# Calculated band gap and volume per atom of crystals that contain antimony

We calculated the band gap and volume per atom of 12 crystals that contain antimony with TM, using VASP 6.6.1, and the results are given below. The mean atomic mass was derived from the formula rather than computed.

```
crystal	structure	mean atomic mass (u)	band gap (eV)	volume per atom (Å³)
CdSbO3	R3	56	1.3	13.5
Ba2AgSbO6	I4/m	60	0.8	14.5
Al2SbAs	P4/mmm	63	0.0	20.4
Cd2BiSbO6	R3	65	1.8	13.7
MgCuSb	half-Heusler	70	0.0	19.2
AlSb	NiAs type	74	0.0	22.6
ScSb	P6_3/mmc	83	0.0	30.8
In2Cu2SnSb	P-4m2	100	0.0	21.0
Ga2BiSb	P-4m2	118	0.0	29.6
InSb	R-3m	118	0.0	27.1
In2Au2SnSb	P-4m2	144	0.0	24.2
PtSb	NiAs type	158	0.0	20.4
```

For volume per atom, the extremes were ScSb at 30.8 Å³ and CdSbO3 at 13.5 Å³. Crystals with a larger volume per atom mostly had a smaller band gap. A counterexample was Cd2BiSbO6 compared with CdSbO3. Its volume per atom of 13.7 Å³ exceeded the 13.5 Å³ of CdSbO3, but its band gap of 1.8 eV was larger than the 1.3 eV of CdSbO3. Taken as a group, the 3 crystals that contain oxygen averaged 13.9 Å³ in volume per atom, the remaining ones 23.9 Å³.